### Point defects in crystals that contain cadmium: distance to the site's neighbours and maximum gap near the Fermi level

Using the unnamed code, the distance to the site's neighbours and maximum gap near the Fermi level were calculated at the PBE level for 10 point defects in crystals that contain cadmium, and the values are summarised in the following table.

<table>
<tr><th>crystal</th><th>crystal structure</th><th>defect</th><th>mean distance to neighbours (Å)</th><th>max. gap near the Fermi level (eV)</th></tr>
<tr><td>Zn3Cd3Se2S4</td><td>P3m1</td><td>Cl-doped, cell of 36 atoms</td><td>2.74</td><td>0.946</td></tr>
<tr><td>Zn2Cd3S5</td><td>Cm</td><td>Mg-doped, cell of 30 atoms</td><td>2.46</td><td>1.438</td></tr>
<tr><td>Cd5Se2S3</td><td>Cm</td><td>16.7% Bi</td><td>2.86</td><td>0.211</td></tr>
<tr><td>CdSnF6</td><td>R-3</td><td>Sb-doped, +3% biaxial strain in the (0001) plane, cell of 32 atoms</td><td>2.04</td><td>2.837</td></tr>
<tr><td>MgZn2Cd2S5</td><td>R3m</td><td>Se-doped, cell of 40 atoms</td><td>2.52</td><td>1.503</td></tr>
<tr><td>Cd2AgCCl</td><td>P4mm</td><td>Hg-doped, cell of 30 atoms</td><td>2.16</td><td>0.688</td></tr>
<tr><td>Cd2Hg2SeS3</td><td>R3m</td><td>Sb-doped, cell of 32 atoms</td><td>2.72</td><td>0.263</td></tr>
<tr><td>Cd5Se4S</td><td>Imm2</td><td>12.5% Br</td><td>2.95</td><td>0.438</td></tr>
<tr><td>MgCd2SeS2</td><td>P3m1</td><td>25% P</td><td>2.59</td><td>0.509</td></tr>
<tr><td>Zn2Cd2TeSe3</td><td>Pmm2</td><td>P-doped, cell of 32 atoms</td><td>2.41</td><td>0.522</td></tr>
</table>

Crystals with a larger distance to the site's neighbours generally have a smaller maximum gap near the Fermi level. The comparison of Se-doped MgZn2Cd2S5 with Hg-doped Cd2AgCCl runs counter to this trend. Although Se-doped MgZn2Cd2S5 has the larger distance to the site's neighbours of the two (2.52 Å against 2.16 Å), its maximum gap near the Fermi level is larger (1.503 eV against 0.688 eV). At 2.837 eV, the maximum gap near the Fermi level of Sb-doped CdSnF6 is the largest in the set. The smallest value, 0.211 eV, belongs to Cd5Se2S3 with 16.7% Bi. Averaged over the 6 crystals that contain selenium, the maximum gap near the Fermi level is 0.481 eV. For the other crystals the mean is 1.617 eV.